### Computed Poisson's ratio, density and transverse speed of sound of crystals that contain nitrogen

Here are Poisson's ratio, density and transverse speed of sound for 18 crystals that contain nitrogen. The calculations used SevenNet-l3i5+D3(BJ) and were carried out in SevenNet.

| crystal | structure | Poisson's ratio | density (g/cm³) | transverse speed of sound (km/s) |
|---|---|---|---|---|
| Ti2SN2 | Cmc2_1 | 0.3135 | 3.1 | 2.32 |
| LiZnN | P2_1/c | 0.2974 | 4.4 | 2.90 |
| AlCuNCl | P3m1 | 0.3376 | 4.3 | 3.32 |
| YAl2Ga2InN6 | C2 | 0.3399 | 5.2 | 3.33 |
| Ga3InN4 | P-43m | 0.2992 | 6.3 | 3.48 |
| AlNO4 | P3_221 | 0.2866 | 2.8 | 3.63 |
| YSc2In3N6 | C2/m | 0.2882 | 6.7 | 3.65 |
| ScInN2 | Fd-3m | 0.2914 | 6.5 | 3.68 |
| TaNbN2 | Imm2 | 0.2680 | 11.7 | 3.71 |
| GaN | zinc blende | 0.2867 | 6.0 | 3.84 |
| YSc2In2N5 | C2/m | 0.2740 | 6.3 | 3.90 |
| ScInN2 | C2/m | 0.2786 | 6.5 | 3.92 |
| Mg4SiGe3N8 | P1 | 0.2713 | 4.1 | 4.57 |
| Al2GaB3N6 | Cm | 0.2815 | 3.8 | 4.69 |
| Sc5Al3N8 | R-3m | 0.2682 | 4.3 | 5.24 |
| YSc4N5 | R-3m | 0.2112 | 4.8 | 5.37 |
| Sc4AlN5 | I4/mmm | 0.2234 | 4.3 | 5.90 |
| AlGaB2N4 | Amm2 | 0.2441 | 4.4 | 6.01 |

Where the Poisson's ratio is higher, the transverse speed of sound is usually lower. Al2GaB3N6 and TaNbN2 are one exception to this. The Poisson's ratio of Al2GaB3N6 is higher (0.2815 against 0.2680). Its transverse speed of sound is higher (4.69 km/s against 3.71 km/s).